Calculations with PBEsol in VASP 6.6.1 yield the maximum atomic spin moment and gap between filled and empty levels for 6 cadmium-doped crystals that contain sulfur. These values make up the table.

```
crystal  crystal structure                             defect  max. spin moment of an atom (μB)  gap between filled and empty levels (eV)
Na2SO4                Fddd         Cd-doped, cell of 28 atoms                              0.36                                     0.096
Cu2SiS3             Cmc2_1         Cd-doped, cell of 36 atoms                              0.16                                     0.000
GaS                      –  Cd-doped, sheet, cell of 36 atoms                              0.14                                     0.177
CsLaS2                R-3m         Cd-doped, cell of 28 atoms                              0.08                                     0.000
Ga2TeS2             I4_1md         Cd-doped, cell of 30 atoms                              0.20                                     0.000
Ga4Se3S                  –  Cd-doped, sheet, cell of 32 atoms                              0.12                                     0.125
```

No clear trend links the gap between filled and empty levels to the maximum atomic spin moment here. Of the crystals in the table, 3 contain gallium. Their gap between filled and empty levels averages 0.101 eV, against 0.032 eV for the others.